The following table gives calculated values for the effective hole mass, mean nearest-neighbour distance and formation energy of 10 crystals that contain zinc. The calculations were carried out in VASP with PBE. The mean atomic mass is included for comparison. It is fixed by the formula and is not a computed result.

| crystal | structure | hole mass (mₑ) | mean atomic mass (u) | mean nearest-neighbour distance (Å) | formation energy (eV/atom) |
|---|---|---|---|---|---|
| ZnGa2Te4 | I-4 | 0.2 | 102.2 | 2.676 | -0.380 |
| Zn4CdTe5 | I-4m2 | 0.2 | 101.2 | 2.700 | -0.453 |
| Y3ZnTlAs3P | R3m | 0.8 | 88.0 | 2.679 | -0.783 |
| Zn2CdHgS4 | P-42m | 0.3 | 71.5 | 2.425 | -0.573 |
| Ba5Sr3Zn4S12 | Pm | 0.7 | 66.5 | 2.616 | -1.656 |
| CdZnS2 | P-4m2 | 0.3 | 60.5 | 2.422 | -0.702 |
| CaZnCd2O4 | P-42m | 0.9 | 49.3 | 2.104 | -1.555 |
| MgZn3CdO5 | R3m | 0.6 | 41.3 | 2.010 | -1.562 |
| ZnSiS3 | R3c | 0.7 | 37.9 | 2.289 | -0.381 |
| MgZnSi2O6 | Pmc2_1 | 5.9 | 24.2 | 1.850 | -2.312 |

If we separate the 3 crystals that contain oxygen from the rest, we find an average effective hole mass of 2.5 mₑ for this group and 0.5 mₑ for the remaining crystals. When we compare effective hole mass and formation energy, we find that they tend to move in opposite directions: a larger effective hole mass mostly goes with a lower formation energy. The trend does not hold for ZnSiS3 and CdZnS2. Although the effective hole mass of ZnSiS3 is larger (0.7 mₑ compared with 0.3 mₑ), its formation energy of -0.381 eV/atom is higher than the -0.702 eV/atom of CdZnS2.